### Change in volume per atom and distance to the site's neighbours for bismuth-doped crystals

The change in volume per atom and distance to the site's neighbours of 12 bismuth-doped crystals were calculated with MACE-MPA-0 in MACE 0.3.16 and are listed below.

```
crystal,crystal structure,defect,change in volume (%),mean distance to neighbours (Å)
CuSn2Sb3,Cc,"Bi-doped, cell of 36 atoms",0.85,3.027
Pt8Si5Ge3,Pm,"Bi-doped, cell of 32 atoms",2.66,2.873
MoGe2,I4/mmm,"Bi-doped, cell of 27 atoms",2.55,2.854
Hg4TeS3,P-43m,"Bi-doped, cell of 32 atoms",0.15,2.837
InP,rock salt,"Bi-doped, cell of 32 atoms",1.32,2.826
ZnCdSeS,P3m1,"Bi-doped, cell of 32 atoms",1.29,2.752
HgS,P3_221,"Bi-doped, cell of 24 atoms",1.66,2.746
WN,WC type,"Bi-doped, cell of 36 atoms",2.78,2.342
VSiC2,P3m1,"Bi-doped, cell of 48 atoms",2.37,2.273
SiGeSn2O8,Cmmm,"Bi-doped, cell of 24 atoms",3.54,2.183
Si2GeN4,P2_1/m,"Bi-doped, cell of 28 atoms",6.57,2.094
ScVO4,I4_1/a,"Bi-doped, cell of 24 atoms",4.54,2.076
```

The largest distance to the site's neighbours belongs to Bi-doped CuSn2Sb3, at 3.027 Å. The smallest belongs to Bi-doped ScVO4, at 2.076 Å. Crystals with a larger distance to the site's neighbours mostly have a smaller change in volume per atom.

This does not hold for Bi-doped Pt8Si5Ge3 and Bi-doped ZnCdSeS. The distance to the site's neighbours of Bi-doped Pt8Si5Ge3, 2.873 Å, exceeds the 2.752 Å of Bi-doped ZnCdSeS, but the change in volume per atom of Bi-doped Pt8Si5Ge3 is larger: 2.66 % against 1.29 %. The 4 crystals that contain silicon have a mean distance to the site's neighbours of 2.356 Å, the others one of 2.683 Å.